The following 13 crystals that contain oxygen were calculated with LDA in GPAW. The table gives their band gaps. Geometries come from a prior relaxation with PBEsol. No calculation is needed for the mean atomic mass, which is fixed by the formula.

```
crystal	mean atomic mass (u)	band gap (eV)
LiBO2 (P2_1/c)	12.44	5.6
NbVO4 (Pmma)	34.64	0.0
SiGeSn2O8 (P3)	38.84	2.7
LiNbO3 (R3c)	29.57	3.4
Sc3GaO6 (R3)	30.06	4.2
NbPO5 (Pnma)	29.12	2.3
NbSbO4 (Cmmm)	46.44	0.4
ZnSiO3 (C2/m)	28.29	2.8
NaLaTa2O6 (P4/mmm)	61.98	0.0
NbRuO4 (Cmmm)	43.00	0.0
TiSiSn2O8 (Cmm2)	36.78	1.7
CuSnO3 (R-3)	46.05	0.0
NaNbO3 (R-3)	32.78	4.1
```

In general, a larger band gap goes with a lower mean atomic mass in this table. Sc3GaO6 is an exception to this: its band gap is larger than that of ZnSiO3 (4.2 eV against 2.8 eV), yet its mean atomic mass is higher (30.06 u against 28.29 u). The tendency also fails for NaNbO3 relative to NbPO5. The band gap of NaNbO3 is larger (4.1 eV compared with 2.3 eV), whereas its mean atomic mass is higher, with 32.78 u compared with 29.12 u.